Crystals that contain gold: density of states near the Fermi level and Fermi velocity

Calculations with PBEsol in GPAW give the density of states near the Fermi level and Fermi velocity of the 10 crystals that contain gold listed in the table below. A word on the structures: they were relaxed with PBE before the calculations reported here. The mean atomic mass in the table is not a result of the calculations. It follows directly from the formula.

| crystal | structure | DOS within 0.2 eV of the Fermi level (states/eV per atom) | mean Fermi velocity (×10⁵ m/s) | mean atomic mass (u) |
|---|---|---|---|---|
| MnAuIr2 | Pmm2 | 1.0 | 2.69 | 159.09 |
| AuSn | NiAs type | 0.3 | 11.32 | 157.84 |
| InAuSn | P3m1 | 0.4 | 10.81 | 143.50 |
| MgAuSn | half-Heusler | 0.3 | 10.35 | 113.33 |
| Co2Au | I4/mmm | 0.9 | 3.41 | 104.95 |
| TiCoAuMo | P4mm | 1.0 | 2.62 | 99.93 |
| YVCoAu | Amm2 | 0.7 | 2.31 | 98.94 |
| GaNiCuAu | F-43m | 0.5 | 7.64 | 97.23 |
| AuSbS2 | R-3m | 0.3 | 6.62 | 95.71 |
| Fe2CoAu | P4/mmm | 1.0 | 2.75 | 91.90 |

The Fermi velocity tends to run against the density of states near the Fermi level. Crystals whose density of states near the Fermi level is higher mostly show a lower Fermi velocity, though not in every case. Exceptions exist, and Fe2CoAu and YVCoAu provide one. Although Fe2CoAu has the higher density of states near the Fermi level of the two, 1.0 states/eV per atom against 0.7 states/eV per atom, its Fermi velocity of 2.75 ×10⁵ m/s is higher than that of YVCoAu, 2.31 ×10⁵ m/s. The Fermi velocity spans a range from 2.31 ×10⁵ m/s for YVCoAu up to 11.32 ×10⁵ m/s for AuSn.